# Computed defect formation energy, outward shift of the neighbours and maximum shift of a host atom of point defects in crystals that contain germanium

The table lists the defect formation energy, outward shift of the neighbours and maximum shift of a host atom of 15 point defects in crystals that contain germanium. All values were calculated with PBE in VASP.

| crystal | crystal structure | defect | defect formation energy (eV) | mean outward shift of neighbours (Å) | max. shift of a host atom (Å) |
|---|---|---|---|---|---|
| Si2Ge | P3m1 | Si vacancy (site 5 of 8), cell of 47 atoms | 2.98 | -0.54 | 1.94 |
| SiGeSn | P3m1 | Ge vacancy (next to 1 Ge and 3 Sn), cell of 35 atoms | 1.08 | -0.41 | 0.46 |
| GeSe2 | I-42d | Se vacancy, cell of 23 atoms | 0.87 | -0.40 | 0.58 |
| Si2Ge3Sn | Imm2 | Ge vacancy (next to 2 Ge and 2 Si), cell of 29 atoms | 2.71 | -0.29 | 0.47 |
| Si7Ge3 | R3m | Si vacancy (site 2 of 7), cell of 29 atoms | 3.41 | -0.24 | 0.38 |
| GeSnO4 | Pnc2 | O vacancy (next to 1 Ge and 2 Sn), cell of 23 atoms | 3.52 | -0.06 | 0.39 |
| Pt4SiGe | Cmmm | Si-on-Ge antisite, cell of 24 atoms | -1.02 | -0.05 | 0.05 |
| GeSb2Te2S2 | – | S-on-Te antisite (next to 3 Sb), sheet, cell of 28 atoms | -0.18 | -0.04 | 0.13 |
| Mg4SiGe | R-3m | Si vacancy, +1.6% biaxial strain in the (0001) plane, cell of 23 atoms | 1.92 | -0.04 | 0.09 |
| TiGeO4 | P-42_1m | O vacancy (next to 2 Ge and 1 Ti), cell of 23 atoms | 3.93 | 0.00 | 0.37 |
| In6PtGe2O9 | Fm-3m | O vacancy (14-fold site), cell of 35 atoms | 3.81 | 0.00 | 0.07 |
| Si2Ge3SnN8 | Pm | N-on-Ge antisite (site 2 of 3), cell of 28 atoms | 7.62 | 0.01 | 0.43 |
| CsRbGeF6 | F-43m | Cs-on-Rb antisite, cell of 36 atoms | -0.09 | 0.05 | 0.05 |
| Ge3N4 | P31c | Ge vacancy (site 2 of 2), cell of 27 atoms | 8.92 | 0.05 | 0.32 |
| Mg2TiGeO6 | R3 | Mg-on-Ti antisite, cell of 40 atoms | 6.34 | 0.08 | 0.11 |

Sorting by outward shift of the neighbours roughly reverses the order by maximum shift of a host atom. Crystals with a larger outward shift of the neighbours mostly have a smaller maximum shift of a host atom. The trend does not hold for the Ge vacancy in Ge3N4 and the Si-on-Ge antisite in Pt4SiGe. Outward shift of the neighbours: 0.05 Å for the Ge vacancy in Ge3N4, -0.05 Å for the Si-on-Ge antisite in Pt4SiGe. Maximum shift of a host atom: 0.32 Å for the Ge vacancy in Ge3N4, 0.05 Å for the Si-on-Ge antisite in Pt4SiGe. So the Ge vacancy in Ge3N4 has the larger outward shift of the neighbours, but its maximum shift of a host atom is larger.

Defect energies refer to neutral defects. Any atom added or removed comes from or goes to its pure element.